Calculated longitudinal speed of sound, bulk modulus, volume per atom and Young's modulus for crystals of three elements

The following 9 crystals of three elements were calculated with PET-OMat-S in UPET. The table gives their longitudinal speed of sound, bulk modulus, volume per atom and Young's modulus.

| crystal | structure | longitudinal speed of sound (km/s) | bulk modulus (GPa) | volume per atom (Å³) | Young's modulus (GPa) |
|---|---|---|---|---|---|
| CaPbH4 | Pmn2_1 | 3.446 | 36.42 | 13.1 | 51 |
| PdReS4 | Imma | 3.384 | 38.44 | 19.9 | 54 |
| AgPdSn | I4/mmm | 3.666 | 91.38 | 19.3 | 76 |
| Ge5Sn2C | R3m | 4.454 | 58.68 | 23.4 | 92 |
| Si3Pb3N8 | R3 | 5.160 | 131.85 | 13.2 | 127 |
| Mn2Pd5Pt | P4/mmm | 4.332 | 146.22 | 15.1 | 141 |
| Fe2Co3Ni3 | Pmmm | 5.832 | 180.94 | 11.0 | 227 |
| Ni5RhMo2 | Amm2 | 5.910 | 228.48 | 12.3 | 236 |
| Nb4CrN5 | I4/mmm | 7.532 | 277.23 | 10.7 | 311 |

Of the crystals in the table, Ge5Sn2C has the largest volume per atom, at 23.4 Å³, and Nb4CrN5 has the smallest volume per atom, at 10.7 Å³. Crystals with a larger volume per atom tend to have a lower bulk modulus, though not without exception. The tendency does not hold for AgPdSn and CaPbH4. Although AgPdSn has a larger volume per atom (19.3 Å³ against 13.1 Å³), its bulk modulus is higher (91.38 GPa against 36.42 GPa). Averaged over the 3 crystals that contain palladium, the volume per atom is 18.1 Å³. For the rest of the table the mean is 13.9 Å³.